Crystals that contain silicon: calculated band gaps

For 9 crystals that contain silicon, the band gaps were determined by calculation. The method was PBEsol+D3 and the code was SIESTA 5.4.2. All structures had been optimised with PBEsol before the present calculations. The mean atomic mass requires no calculation, as it is fixed by the chemical formula.

| crystal | mean atomic mass (u) | band gap (eV) |
|---|---|---|
| MgSiN2 (Pna2_1) | 20 | 4.1 |
| Si3P4 (P31c) | 30 | 0.7 |
| Si4Ge3SnC8 (R3m) | 34 | 1.2 |
| Si3Sb4 (P31c) | 82 | 0.0 |
| SiC (zinc blende) | 20 | 1.2 |
| Si6SnC7 (R3m) | 27 | 0.4 |
| Si2CO6 (C222) | 18 | 5.9 |
| Si3N4 (P6_3/m) | 20 | 4.0 |
| SiO2 (P6_222) | 20 | 5.6 |

The largest band gap in the table belongs to Si2CO6 (5.9 eV), and the smallest to Si3Sb4 (0.0 eV). In broad terms, the mean atomic mass tends to be lower where the band gap is larger. Comparing Si4Ge3SnC8 with Si6SnC7 illustrates a departure from the trend. With a band gap of 1.2 eV against 0.4 eV, Si4Ge3SnC8 might be expected to follow the pattern, yet its mean atomic mass of 34 u is higher than the 27 u found for Si6SnC7.